### Calculated mean nearest-neighbour distance and band gap across films that contain chlorine

We computed mean nearest-neighbour distance and band gap with PBE in SIESTA for 9 films that contain chlorine, and the table gives the results.

| crystal | crystal structure | film | mean nearest-neighbour distance (Å) | band gap (eV) |
|---|---|---|---|---|
| Na2BrCl(11-20) | R-3m | 10.4 Å | 2.82 | 3.9 |
| CsNaCl2(11-20) | R-3m | 6.7 Å | 2.94 | 4.2 |
| InAgCl2(001) | – | 9 Å, Ag at the surface | 2.69 | 2.2 |
| InAuCl2(001) | – | 9 Å, Au at the surface | 2.47 | 2.5 |
| Ge3Sn3Cl2(10-10) | – | 11 Å, H-capped, Cl at the surface | 2.46 | 0.0 |
| InCl(001) | – | 9 Å, In at the surface | 2.87 | 2.0 |
| Na2MnCl4(010) | Pbam | 18.1 Å | 2.60 | 2.2 |
| Na5Br4Cl(100) | I4/mmm | 4.2 Å | 2.79 | 4.2 |
| CsCl(001) | rock salt | 14.2 Å | 3.48 | 4.9 |

There is a clear tendency in the table for a larger band gap to come with a larger mean nearest-neighbour distance. The tendency does not hold for InAuCl2(001) compared with InCl(001). Although the band gap of InAuCl2(001) is larger, at 2.5 eV against 2.0 eV, its mean nearest-neighbour distance of 2.47 Å is smaller than the 2.87 Å of InCl(001). The largest band gap in the table belongs to CsCl(001) (4.9 eV), the smallest to Ge3Sn3Cl2(10-10) (0.0 eV). Taking the 4 crystals that contain sodium on their own gives a mean band gap of 3.6 eV, against 2.3 eV for the others.